We report the volume per atom and density of 10 crystals of two elements, calculated at the PBEsol level with VASP 6.6.1. No calculation enters the mean atomic mass, which is fixed by the formula.

| crystal | structure | volume per atom (Å³) | density (g/cm³) | mean atomic mass (u) |
|---|---|---|---|---|
| Ge2Sn | antifluorite | 24.81 | 5.89 | 87.99 |
| Na2Au | I4/mcm | 24.70 | 5.44 | 80.98 |
| AgBr | rock salt | 22.82 | 6.83 | 93.89 |
| ZrSn2 | Fddd | 22.17 | 8.21 | 109.55 |
| ScAl3 | I4/mmm | 17.43 | 3.00 | 31.48 |
| NbAs | I4_1md | 17.16 | 8.12 | 83.91 |
| ZrSi2 | P6/mmm | 16.28 | 5.01 | 49.13 |
| BeS | CsCl type | 12.10 | 2.82 | 20.54 |
| AlN | Cmc2_1 | 9.23 | 3.69 | 20.49 |
| LiH | P1 | 9.14 | 0.72 | 3.97 |

Across the set, volume per atom spans 9.14 Å³ (LiH) to 24.81 Å³ (Ge2Sn). A higher mean atomic mass mostly goes with a larger volume per atom, though not in every case. Compared with Ge2Sn, ZrSn2 has a higher mean atomic mass (109.55 u versus 87.99 u) and yet a smaller volume per atom (22.17 Å³ versus 24.81 Å³).